All values of minimum optical phonon frequency, maximum zone-centre phonon frequency without LO shift and mean nearest-neighbour distance in the table refer to 16 crystals that contain sodium and were computed with GPAW 26.7.0 at the PBEsol level.

```
crystal    structure  min. optical phonon at Γ (cm⁻¹)  max. phonon at Γ, no LO shift (cm⁻¹)  mean nearest-neighbour distance (Å)
CsNaF2          R-3m                            81.12                                   268                               2.5729
NaAs          P4/mmm                           136.62                                   221                               2.9641
NaAlSi        P4/nmm                           110.43                                   399                               2.7471
Na2Mg2SbP       P4mm                            70.93                                   317                               2.8013
NaGeNO        Pca2_1                           110.73                                   830                               1.9125
NaZn2         P6/mmm                            71.94                                   201                               2.7472
Na6BiAs        P-6m2                            44.65                                   207                               3.0032
NaSnSb        P4/nmm                            46.33                                   166                               3.0529
NaNO2           Imm2                           128.66                                  1345                               1.5620
NaGe2      CdI2 type                           113.78                                   256                               2.6879
Na3BiO4         Cmmm                            38.02                                   554                               2.2183
NaCaAs        P4/nmm                           -50.34                                   237                               2.8658
CsNaSnF6        P3m1                           -30.14                                   553                               2.1285
Na3SbSe4       I-43m                            60.64                                   245                               2.7028
Na3P           Fm-3m                           112.13                                   202                               2.9994
NaMgAs        P4/nmm                            82.60                                   309                               2.7770
```

Among the crystals in the table, NaSnSb has the largest mean nearest-neighbour distance (3.0529 Å), whereas NaNO2 has the smallest (1.5620 Å). Across the table, the mean nearest-neighbour distance generally runs opposite to the maximum zone-centre phonon frequency without LO shift: where the maximum zone-centre phonon frequency without LO shift is higher, the mean nearest-neighbour distance is usually smaller.

This trend does not hold for every pair, however. Of Na2Mg2SbP and Na3SbSe4, Na2Mg2SbP has the higher maximum zone-centre phonon frequency without LO shift (317 cm⁻¹ against 245 cm⁻¹), yet its mean nearest-neighbour distance (2.8013 Å) is larger than that of Na3SbSe4 (2.7028 Å). A further exception concerns NaAs and NaZn2: although NaAs has the higher maximum zone-centre phonon frequency without LO shift (221 cm⁻¹ against 201 cm⁻¹), its mean nearest-neighbour distance of 2.9641 Å is larger than the 2.7472 Å found for NaZn2.

Following common practice, imaginary phonon frequencies appear in the table with a negative sign. A structure with such a mode is not stable in the form in which it was computed.